**Crystals that contain antimony: Debye temperature and Young's modulus**

The data cover 16 crystals that contain antimony. Their Debye temperature and Young's modulus were computed in SIESTA 5.4.2 at the PBE level.

<table>
<tr><th>crystal</th><th>elastic Debye temperature (K)</th><th>Young's modulus (GPa)</th></tr>
<tr><td>Li2MgSb (P4/mmm)</td><td>371.49</td><td>74</td></tr>
<tr><td>Al3SbAs2 (P3m1)</td><td>344.03</td><td>89</td></tr>
<tr><td>ScSb (rock salt)</td><td>287.79</td><td>90</td></tr>
<tr><td>AlInSbP (Pmm2)</td><td>283.52</td><td>75</td></tr>
<tr><td>Al2GaSb3 (I-4m2)</td><td>272.35</td><td>73</td></tr>
<tr><td>PtSb2 (Pa-3)</td><td>271.23</td><td>145</td></tr>
<tr><td>GaSb (zinc blende)</td><td>246.39</td><td>70</td></tr>
<tr><td>InAlSb2 (R3m)</td><td>230.75</td><td>61</td></tr>
<tr><td>Mg3Sb2 (P-3m1)</td><td>228.62</td><td>44</td></tr>
<tr><td>NaSbF6 (Fm-3m)</td><td>217.57</td><td>23</td></tr>
<tr><td>InSb (zinc blende)</td><td>192.76</td><td>51</td></tr>
<tr><td>LaPtSb (P-6m2)</td><td>187.00</td><td>72</td></tr>
<tr><td>Na3SbSe2S2 (Fmm2)</td><td>161.84</td><td>17</td></tr>
<tr><td>GaInSb2 (R-3m)</td><td>159.77</td><td>37</td></tr>
<tr><td>Na3SbSe4 (I-43m)</td><td>158.67</td><td>21</td></tr>
<tr><td>Cs2InSbBr6 (Fm-3m)</td><td>129.79</td><td>19</td></tr>
</table>

The Young's modulus and the Debye temperature tend to rise together. Where the Young's modulus is higher, the Debye temperature is mostly higher too. PtSb2 and Li2MgSb form an exception. The Young's modulus of PtSb2 is 145 GPa, against 74 GPa for Li2MgSb. The Debye temperature of PtSb2 is 271.23 K, which is lower than the 371.49 K of Li2MgSb. The comparison of LaPtSb with Mg3Sb2 gives another counterexample. For Young's modulus, the values are 72 GPa for LaPtSb and 44 GPa for Mg3Sb2, so the Young's modulus of LaPtSb is higher. For Debye temperature, the values are 187.00 K for LaPtSb and 228.62 K for Mg3Sb2, so the Debye temperature of LaPtSb is lower. The largest value of the Young's modulus is 145 GPa, for PtSb2. The smallest is 17 GPa, for Na3SbSe2S2.